Listed here are the maximum gap near the Fermi level, defect formation energy and maximum shift of a host atom of 12 lithium interstitials, each value calculated with r2SCAN in VASP 6.6.1.

\begin{tabular}{lrrrrr}
\hline
crystal & crystal structure & defect & max. gap near the Fermi level (eV) & defect formation energy (eV) & max. shift of a host atom (Å) \\
\hline
AlB4Sb4N & R3m & Li interstitial, cell of 31 atoms & 0.5 & 0.19 & 0.853 \\
Si9Ge & Cm & Li interstitial, cell of 31 atoms & 0.9 & 0.34 & 0.085 \\
Al5GaSb6 & P3m1 & Li interstitial, cell of 37 atoms & 1.0 & 0.46 & 0.114 \\
Ca4Sb2O & I4/mmm & Li interstitial, cell of 36 atoms & 1.3 & 0.82 & 0.248 \\
BSbO4 & I-4 & Li interstitial, cell of 25 atoms & 1.5 & -2.76 & 0.764 \\
ScAl2InN4 & P3m1 & Li interstitial, cell of 33 atoms & 2.1 & 1.47 & 0.106 \\
MgTe & wurtzite & Li interstitial, cell of 37 atoms & 2.2 & 1.00 & 0.255 \\
ScN & zinc blende & Li interstitial, cell of 33 atoms & 2.8 & 0.48 & 0.112 \\
HfO2 & Pca2\_1 & Li interstitial, cell of 25 atoms & 4.4 & 2.27 & 0.212 \\
YClO & P4/nmm & Li interstitial, cell of 25 atoms & 4.7 & 2.54 & 0.190 \\
ThHf2O6 & P-31m & Li interstitial, cell of 28 atoms & 5.1 & 0.91 & 0.187 \\
BaLiF3 & cubic perovskite & Li interstitial, cell of 41 atoms & 7.4 & 3.94 & 0.580 \\
\hline
\end{tabular}

The maximum gap near the Fermi level of the Li interstitial in BaLiF3, 7.4 eV, is the largest in the table, and that of the Li interstitial in AlB4Sb4N, 0.5 eV, is the smallest. In most pairs of crystals, the one with the larger maximum gap near the Fermi level also has the higher defect formation energy. The tendency does not hold for the Li interstitial in BSbO4 and the Li interstitial in Si9Ge. The maximum gap near the Fermi level of the Li interstitial in BSbO4 is larger (1.5 eV against 0.9 eV), but its defect formation energy (−2.76 eV) is lower than that of the Li interstitial in Si9Ge (0.34 eV). The 4 crystals that contain antimony have a mean maximum gap near the Fermi level of 1.1 eV, the others one of 3.7 eV.

The defects carry no charge, and each energy assumes that atoms are exchanged with the pure elements.